For 10 crystals of space group P2_1/m that contain oxygen, we calculated volume per atom, density and band gap with r2SCAN+D3(BJ) as implemented in the unnamed code, and the results are collected below. The mean atomic mass simply comes from the formula and is not an output of the calculations.

| crystal | volume per atom (Å³) | density (g/cm³) | mean atomic mass (u) | band gap (eV) |
|---|---|---|---|---|
| CdSnO2 | 16.8 | 6.514 | 65.78 | 0.717 |
| Ag2CO3 | 12.2 | 6.271 | 45.96 | 0.833 |
| ZnSn2O3 | 17.1 | 5.692 | 58.47 | 1.157 |
| ZnSnO2 | 14.7 | 6.094 | 54.02 | 1.186 |
| V2O5 | 11.2 | 3.847 | 25.98 | 1.808 |
| MgSnO2 | 15.6 | 4.659 | 43.75 | 2.068 |
| AgCNO | 14.2 | 4.384 | 37.47 | 3.359 |
| Sc2Si2O7 | 11.1 | 3.516 | 23.46 | 5.165 |
| Lu2Si2O7 | 12.2 | 6.430 | 47.10 | 5.735 |
| Y2Si2O7 | 12.7 | 4.106 | 31.45 | 6.034 |

The volume per atom and the mean atomic mass tend to go up together: where the volume per atom is larger, the mean atomic mass is mostly higher as well. The tendency does not hold for AgCNO compared with Lu2Si2O7. Although the volume per atom of AgCNO is larger, at 14.2 Å³ against 12.2 Å³, its mean atomic mass of 37.47 u is lower than the 47.10 u of Lu2Si2O7. The 4 crystals that contain tin have a mean volume per atom of 16.1 Å³, and the others one of 12.3 Å³.